Point defects in crystals that contain cadmium: gap between filled and empty levels, outward shift of the neighbours and maximum shift of a host atom

Calculated values of the gap between filled and empty levels, outward shift of the neighbours and maximum shift of a host atom are reported here for 13 point defects in crystals that contain cadmium. All calculations used PBEsol as implemented in VASP.

```
crystal      crystal structure                                                                      defect  gap between filled and empty levels (eV)  mean outward shift of neighbours (Å)  max. shift of a host atom (Å)
Zn4CdTe5                   R3m                                  Zn vacancy (site 3 of 4), cell of 29 atoms                                      0.00                                  -0.2                          0.215
Zn4CdO5                    R3m                                   O vacancy (site 4 of 5), cell of 29 atoms                                      0.64                                  -0.2                          0.303
Zn2CdO3                     Cm                           Zn-on-Cd antisite (site 2 of 2), cell of 36 atoms                                      0.22                                  -0.2                          0.195
MgZn4CdO6                 P2/m                           Cd-on-Zn antisite (site 2 of 2), cell of 24 atoms                                      0.45                                   0.1                          0.111
Mg3CdF8                   Cmmm                                  Mg vacancy (site 2 of 2), cell of 23 atoms                                      0.00                                   0.1                          0.233
NaCdSb                    Pnma                                                Na vacancy, cell of 23 atoms                                      0.00                                   0.0                          0.096
Zn2CdTe3                  P3m1                                         Zn-on-Cd antisite, cell of 24 atoms                                      0.85                                  -0.1                          0.168
Cd3Hg3Se5S                P3m1                            S-on-Se antisite (site 1 of 5), cell of 36 atoms                                      0.00                                  -0.1                          0.108
Zn3Cd2Te4Se                R3m                 Zn-on-Cd antisite (next to 3 Se and 1 Te), cell of 30 atoms                                      0.43                                  -0.1                          0.152
ZnCdSe2                  P-4m2  Cd-on-Zn antisite, +3% biaxial strain in the (001) plane, cell of 32 atoms                                      0.69                                   0.2                          0.158
Cd2SeS                     R3m                                   S vacancy (site 1 of 2), cell of 31 atoms                                      0.96                                  -0.2                          0.748
Zn3CdS4                   P3m1                                                Cd vacancy, cell of 31 atoms                                      0.00                                  -0.2                          0.250
Mg2Zn3CdTe6               P3m1                                  Zn vacancy (site 1 of 3), cell of 35 atoms                                      0.00                                  -0.1                          0.342
```

No clear relation between maximum shift of a host atom and gap between filled and empty levels is evident in this table.